## Computed surface energy and mean nearest-neighbour distance for a set of films with (001) faces

Calculated values (rigid-ion Morse, LAMMPS) of the surface energy and mean nearest-neighbour distance for 9 films with (001) faces follow.

| crystal | crystal structure | film | surface energy (J/m²) | mean nearest-neighbour distance (Å) |
|---|---|---|---|---|
| SrZrO3(001) | Pnma | 11.7 Å | 1.86 | 2.162 |
| GdScO3(001) | Pnma | 10.9 Å | 1.45 | 2.134 |
| Mg4ZnO5(001) | Immm | 22.1 Å | 2.04 | 2.087 |
| ZrTiO4(001) | P2/c | 7.6 Å | 1.44 | 1.936 |
| ScAlO3(001) | C2/m | 6.4 Å | 1.28 | 1.897 |
| GeSnO4(001) | P-42_1m | 6.1 Å | 1.76 | 1.768 |
| Si3GeO8(001) | Immm | 9.2 Å | 1.94 | 1.744 |
| ZrSiO4(001) | I4_1/a | 10.6 Å | 1.73 | 1.718 |
| MgSiO3(001) | C2/m | 16.7 Å | 1.59 | 1.680 |

In this table, surface energy and mean nearest-neighbour distance show no clear relation. Mean nearest-neighbour distance ranges from 1.680 Å for MgSiO3(001) to 2.162 Å for SrZrO3(001).